# Results for crystals of space group Cm: Poisson's ratio, bulk modulus and density

This table covers 6 crystals of space group Cm. For each it gives Poisson's ratio, bulk modulus and density, as calculated with PET-MAD-S 1.6+D3(BJ) using UPET 0.3.1.

| crystal | Poisson's ratio | bulk modulus (GPa) | density (g/cm³) |
|---|---|---|---|
| In6SbAsP4 | 0.307 | 61 | 5.151 |
| YGaIn2N4 | 0.344 | 137 | 6.147 |
| WMoTe2S2 | 0.204 | 52 | 7.789 |
| Hg4Se3S | 0.299 | 22 | 8.317 |
| BiSbSe3 | 0.262 | 36 | 6.756 |
| BiAs3Te5Se | 0.267 | 25 | 6.483 |

Where the bulk modulus is higher, the density is mostly lower. WMoTe2S2 and BiAs3Te5Se go against this. The bulk modulus of WMoTe2S2 is higher, 52 GPa against 25 GPa. Yet its density is higher, 7.789 g/cm³ against 6.483 g/cm³. Hg4Se3S has the highest density in the table, 8.317 g/cm³. In6SbAsP4 has the lowest density, 5.151 g/cm³.